Bulk modulus and volume per atom across crystals that contain oxygen

The table below lists bulk modulus and volume per atom for 11 crystals that contain oxygen. All values were calculated with CHGNet 0.3.0 in the chgnet package.

| crystal | structure | bulk modulus (GPa) | volume per atom (Å³) |
|---|---|---|---|
| VCoO4 | Cmmm | 63.02 | 9.72 |
| HfVO4 | Pmn2_1 | 140.59 | 13.02 |
| ZrWO4 | P2/c | 134.55 | 14.43 |
| MgCdW2O8 | P2 | 105.51 | 12.42 |
| NbVIn2O8 | P2 | 123.46 | 12.09 |
| Ba2Fe2Se2Cl2O | I4/mmm | 58.22 | 22.94 |
| Al2MoO6 | P4_2/mnm | 179.64 | 9.96 |
| Li4Mn3FeAs4O16 | Pm | 57.15 | 12.03 |
| Li4MnFe3As4O16 | Pm | 61.90 | 11.80 |
| Ba2BiSbO6 | P4/mmm | 127.68 | 16.65 |
| Sr2VGaO6 | Fm-3m | 138.96 | 11.84 |

The bulk modulus ranges from 57.15 GPa for Li4Mn3FeAs4O16 to 179.64 GPa for Al2MoO6. Knowing the bulk modulus of a crystal here tells you little about its volume per atom. With 58.22 GPa and 57.15 GPa, Ba2Fe2Se2Cl2O and Li4Mn3FeAs4O16 are close in bulk modulus. In volume per atom they are not, at 22.94 Å³ against 12.03 Å³. The mean bulk modulus is 59.09 GPa for the 3 crystals that contain iron. It is 126.68 GPa for all others.